Computed formation energy, Poisson's ratio and bulk modulus for a set of crystals of space group Pmm2

Each row gives the calculated formation energy, Poisson's ratio and bulk modulus for one of 12 crystals of space group Pmm2. The calculations used MACE-MPA-0, run in MACE.

| crystal | formation energy (eV/atom) | Poisson's ratio | bulk modulus (GPa) |
|---|---|---|---|
| TiVSi2 | −0.42 | 0.3351 | 152.96 |
| Mg2CdPb | −0.05 | 0.3988 | 35.75 |
| Mg3CdTe3S | −0.90 | 0.3350 | 38.65 |
| Ga6Bi5Sb | −0.02 | 0.3171 | 45.22 |
| Ag12Sn3Sb | −0.02 | 0.3713 | 65.38 |
| TiSnPb2O6 | −2.00 | 0.3019 | 72.98 |
| Zn2Cd2GeSnO8 | −1.52 | 0.3388 | 131.62 |
| AlNiCuRh | −0.27 | 0.3393 | 162.69 |
| ZrHf2TaO8 | −3.39 | 0.4130 | 120.42 |
| NiIrW2 | −0.11 | 0.3310 | 309.40 |
| Cd4Te2SeS | −0.54 | 0.3445 | 38.75 |
| MgZn2HgSe4 | −0.71 | 0.3295 | 48.42 |

At the two ends of the range in Poisson's ratio stand ZrHf2TaO8, with 0.4130, and TiSnPb2O6, with 0.3019. The data give no clear trend of bulk modulus with Poisson's ratio. The Poisson's ratio hardly separates Mg3CdTe3S (0.3350) from NiIrW2 (0.3310). Their bulk moduli, 38.65 GPa and 309.40 GPa, differ distinctly.